### A survey of lattice parameter a and formation energy in crystals of space group P-6m2 that contain nitrogen

The table below lists the calculated lattice parameter a and formation energy of 10 crystals of space group P-6m2 that contain nitrogen. All values were obtained with LDA in SIESTA.

| crystal | a (Å) | formation energy (eV/atom) |
|---|---|---|
| CdAgN | 3.795 | 0.38 |
| Ga4PN3 | 3.400 | 0.12 |
| MgSiN2 | 3.209 | 0.05 |
| TiBeN2 | 3.110 | -0.83 |
| HfMoN2 | 2.912 | -1.51 |
| Zr2CN | 3.200 | -1.57 |
| Hf2CN | 3.150 | -1.62 |
| TaNb3N4 | 2.944 | -1.76 |
| Ta2VN3 | 2.854 | -1.77 |
| Zr3HfN4 | 3.136 | -2.39 |

Among these crystals, CdAgN has the highest formation energy, at 0.38 eV/atom, and Zr3HfN4 the lowest, at -2.39 eV/atom. Crystals with a higher formation energy tend, on the whole, to have a larger lattice parameter a as well.

The trend fails for HfMoN2 against Zr3HfN4: HfMoN2 leads in formation energy (-1.51 eV/atom against -2.39 eV/atom), but its lattice parameter a is smaller (2.912 Å against 3.136 Å). Averaged over the 3 crystals that contain hafnium, the formation energy is -1.84 eV/atom. For the remainder, the average is -0.77 eV/atom.